Formation energy and mean nearest-neighbour distance for a set of crystals of space group R3

For 8 crystals of space group R3, the formation energy and mean nearest-neighbour distance were calculated with SevenNet-0 using SevenNet 0.13.0 and are given below.

| crystal | formation energy (eV/atom) | mean nearest-neighbour distance (Å) |
|---|---|---|
| Ge5Sn3 | 0.12 | 2.60 |
| BaScNbPbO6 | -2.71 | 2.17 |
| Na2TaNbSe6 | -0.73 | 2.55 |
| Na2TaNbS6 | -0.91 | 2.39 |
| Li2Ta3NbAg2O12 | -2.31 | 2.00 |
| Ni3RuSi4 | -0.54 | 2.38 |
| MgZnSi2O6 | -2.45 | 1.83 |
| Na2TaNbO6 | -2.57 | 2.03 |

As a rule, crystals whose mean nearest-neighbour distance is larger also have a higher formation energy. The tendency is not followed by BaScNbPbO6 and Li2Ta3NbAg2O12. Although the mean nearest-neighbour distance of BaScNbPbO6 is larger (2.17 Å against 2.00 Å), its formation energy is lower than that of Li2Ta3NbAg2O12 (-2.71 eV/atom against -2.31 eV/atom). With 0.12 eV/atom, the formation energy of Ge5Sn3 is the highest in the table. That of BaScNbPbO6, -2.71 eV/atom, is the lowest. A steady rise of the formation energy is found along the series Na2TaNbO6 -2.57 eV/atom, Na2TaNbS6 -0.91 eV/atom, Na2TaNbSe6 -0.73 eV/atom, where only one element changes down a group. The mean formation energy is -2.51 eV/atom among the 4 crystals that contain oxygen and -0.52 eV/atom among the others.